**Lattice parameter a, density and band gap of selected crystals of space group Fm-3m**

Calculated values of lattice parameter a, density and band gap are tabulated for 13 crystals of space group Fm-3m. The method is PW91 and the program SIESTA 5.4.2. The mean atomic mass needs no calculation beyond the formula itself.

```
crystal    a (Å)  density (g/cm³)  band gap (eV)  mean atomic mass (u)
AlW3       6.329           15.157           0.00                   145
W3Mo       6.363           16.692           0.00                   162
Ta3Au      6.600           17.095           0.00                   185
RbW3       6.685           14.161           0.00                   159
Ca2TiSiO6  7.492            3.982           2.44                    25
Na3Bi      7.706            4.035           0.00                    69
KNaZn2F6   8.150            3.765           3.87                    31
Ba2ZrTiO6  8.239            6.054           2.27                    51
ZrNbF6     8.359            3.391           0.00                    37
CsRbCd2F6  9.041            5.008           3.27                    56
La2MnGa6   9.061            6.705           0.00                    83
Cs2AuPtF6  9.063            6.887           0.00                    77
Na6BrClO2  9.173            2.455           2.05                    29
```

At 17.095 g/cm³, the density of Ta3Au is the highest in the table. That of Na6BrClO2, 2.455 g/cm³, is the lowest. Where the mean atomic mass is higher, the density is mostly higher too.

Compare Na3Bi with Ba2ZrTiO6: the mean atomic mass is 69 u and 51 u respectively, so Na3Bi has the higher mean atomic mass, yet its density is lower (4.035 g/cm³ against 6.054 g/cm³). Why is Na3Bi less dense than Ba2ZrTiO6 when its atoms are heavier? They take up more room, 28.60 Å³ per atom compared with 13.98 Å³. ZrNbF6 and Ca2TiSiO6 are a further exception. ZrNbF6 has the higher mean atomic mass (37 u against 25 u), yet its density of 3.391 g/cm³ is lower than that of Ca2TiSiO6, which is 3.982 g/cm³. ZrNbF6 has heavier atoms than Ca2TiSiO6, yet it is less dense. The reason is the volume per atom, which is 18.25 Å³ for ZrNbF6 and only 10.51 Å³ for Ca2TiSiO6. The 3 crystals that contain tungsten have a mean density of 15.337 g/cm³. The others average 5.938 g/cm³. Band gaps calculated with PW91 are usually smaller than measured ones.